We start from a table of 19 sulfur-doped crystals. For each one it gives the substitution energy and distance to the site's neighbours, as calculated with PET-OMat-S in UPET.

| crystal | crystal structure | defect | substitution energy (eV) | mean distance to neighbours (Å) |
|---|---|---|---|---|
| CdGeAsP | R3m | S-doped, cell of 28 atoms | -1.24 | 2.523 |
| Al3SbAs2 | I-4m2 | S-doped, cell of 30 atoms | -1.12 | 2.479 |
| MgCdTe2 | P-4m2 | S-doped, cell of 32 atoms | -0.52 | 2.575 |
| In4SbP3 | P-43m | S-doped, cell of 32 atoms | -0.51 | 2.722 |
| La3GaBr3 | Pm-3m | S-doped, cell of 28 atoms | -0.46 | 2.897 |
| MgSe | rock salt | S-doped, cell of 54 atoms | -0.30 | 2.682 |
| GaInP2 | P-4m2 | S-doped, cell of 32 atoms | -0.30 | 2.583 |
| Ga4CdSb4Se | R3m | S-doped, cell of 30 atoms | -0.27 | 2.567 |
| TaNb5As3P3 | C2 | S-doped, cell of 36 atoms | -0.06 | 2.578 |
| Ga2AsP | P3m1 | S-doped, cell of 36 atoms | -0.02 | 2.513 |
| Na4PBr | R-3m | S-doped, cell of 24 atoms | 0.57 | 2.972 |
| Hf2Ta2NbC5 | C2/m | S-doped, cell of 30 atoms | 0.58 | 2.480 |
| YSc2InN4 | I-4m2 | S-doped, cell of 32 atoms | 0.93 | 2.514 |
| SrHBr | P4/nmm | S-doped, cell of 48 atoms | 1.08 | 3.141 |
| Ca2CuBr2O2 | – | S-doped, sheet, cell of 28 atoms | 1.85 | 2.763 |
| AlN | zinc blende | S-doped, cell of 54 atoms | 2.05 | 2.212 |
| CsBr | I4/mmm | S-doped, −1.5% biaxial strain in the (001) plane, cell of 32 atoms | 2.81 | 3.511 |
| ScNbB4 | Pmmm | S-doped, cell of 24 atoms | 3.13 | 1.994 |
| NaCl | Immm | S-doped, +0.75% biaxial strain in the (110) plane, cell of 32 atoms | 3.37 | 2.811 |

In this set, no crystal has a substitution energy above that of S-doped NaCl (3.37 eV), and none has one below that of S-doped CdGeAsP (-1.24 eV). For this set, the distance to the site's neighbours and the substitution energy appear to be unrelated. An almost equal distance to the site's neighbours does not guarantee a similar substitution energy. S-doped CdGeAsP and S-doped YSc2InN4 have distances to the site's neighbours of 2.523 Å and 2.514 Å, yet substitution energies of -1.24 eV and 0.93 eV. If we separate the 4 crystals that contain arsenic from the rest, the mean substitution energy is -0.61 eV for the first group and 0.93 eV for the second.

We consider neutral defects only, with energies given for atoms exchanged with the pure elements.